## Densities of states near the Fermi level computed for crystals of two elements

For 11 crystals of two elements we calculated the densities of states near the Fermi level with vdW-DF-cx, using Quantum ESPRESSO, and the results are collected in the table below. We took structures that had already been relaxed with PBE. The mean atomic mass listed in the table is taken from the formula rather than from the calculations.

| crystal | DOS within 0.2 eV of the Fermi level (states/eV per atom) | mean atomic mass (u) |
|---|---|---|
| TaV2 (cubic Laves) | 1.3 | 94.3 |
| CdAg2 (Immm) | 0.3 | 109.4 |
| TaN (WC type) | 0.0 | 97.5 |
| WN (WC type) | 0.5 | 98.9 |
| V2W (cubic Laves) | 0.6 | 95.2 |
| ZrV2 (cubic Laves) | 2.0 | 64.4 |
| Ag3Pt (Pnnm) | 0.4 | 129.7 |
| CuMo3 (R-3m) | 1.0 | 87.8 |
| V2Mo (cubic Laves) | 0.6 | 65.9 |
| Ag3Pd (Pnnm) | 0.4 | 107.5 |
| PtGe2 (Pnnm) | 0.4 | 113.4 |

The density of states near the Fermi level and the mean atomic mass broadly move in opposite directions: a higher density of states near the Fermi level usually comes with a lower mean atomic mass. A counterexample is Ag3Pt, whose density of states near the Fermi level (0.4 states/eV per atom) is higher than that of TaN (0.0 states/eV per atom) but whose mean atomic mass (129.7 u) is higher than the value for TaN (97.5 u).